For 14 sheets that contain bismuth, the layer spacing, electron affinity, ionisation energy and minimum direct gap were calculated in VASP at the r2SCAN+D3(BJ) level and are listed below.

| crystal | form | layer spacing (Å) | electron affinity (eV) | ionisation energy (eV) | minimum direct gap (eV) |
|---|---|---|---|---|---|
| Bi2S2O | 2 layers | 13.9062 | 4.19 | 5.09 | 0.93 |
| BiSb3Te6 | 2 layers | 10.4125 | 4.27 | 4.94 | 0.68 |
| BiSb5Te9 | 2 layers | 10.4166 | 4.28 | 4.94 | 0.66 |
| Bi2Sb2Te5S | 2 layers | 10.3761 | 4.43 | 5.10 | 0.69 |
| Bi2Te2S | 2 layers | 10.1783 | 4.50 | 5.41 | 0.94 |
| Bi2Sb2Te5Se | 3 layers | 10.3631 | 4.52 | 5.02 | 0.50 |
| Bi2Te2Se | 2 layers | 10.3158 | 4.54 | 5.37 | 0.85 |
| BiSb3Te3Se3 | 2 layers | 10.1321 | 4.60 | 5.13 | 0.56 |
| BiSbTeSe2 | parallel, Se over Se | 10.8876 | 4.65 | 5.68 | 1.17 |
| BiIO | 2 layers | 9.3206 | 4.66 | 6.58 | 2.28 |
| Bi2Sb4Te3Se6 | 2 layers | 9.9300 | 4.66 | 5.48 | 0.82 |
| Bi2TeSe2 | turned 180°, Se over Te | 10.0702 | 4.69 | 5.84 | 1.16 |
| BiBrO | 2 layers | 8.2688 | 4.77 | 7.44 | 3.04 |
| Bi2S3 | parallel, S over Bi | 9.5020 | 5.21 | 6.40 | 1.19 |

Crystals with a higher ionisation energy mostly have a larger minimum direct gap as well, though not in every case. Compare BiSb3Te3Se3 with Bi2S2O. The ionisation energy of BiSb3Te3Se3 is higher (5.13 eV against 5.09 eV), yet its minimum direct gap (0.56 eV) is smaller than that of Bi2S2O (0.93 eV). The 3 crystals that contain oxygen have a mean minimum direct gap of 2.08 eV. The others average 0.84 eV. Of all entries, BiBrO has the largest minimum direct gap at 3.04 eV, while Bi2Sb2Te5Se has the smallest at 0.50 eV.